### Calculated band gap and lattice parameter a for crystals of space group Imma

The table below lists the band gap and lattice parameter a of 8 crystals of space group Imma, calculated with PBE+D3(BJ) in CP2K.

```
crystal    band gap (eV)  a (Å)
MgZnCu              0.00  4.990
LuGaSn              0.00  5.199
MgSnO2              1.69  5.567
LiAlH2CO5           5.07  5.579
SrSnO3              1.48  5.789
BaSrCl2F2           5.65  6.042
CaMg                0.00  7.061
SnSeS               0.30  7.461
```

For these crystals, knowing the lattice parameter a tells us little about the band gap, since the two are not clearly related here. Compare MgSnO2 with LiAlH2CO5: their lattice parameter a is almost the same, 5.567 Å against 5.579 Å, while their band gap stands well apart, 1.69 eV against 5.07 eV.

We should keep in mind that PBE+D3(BJ) tends to give band gaps smaller than those found by measurement.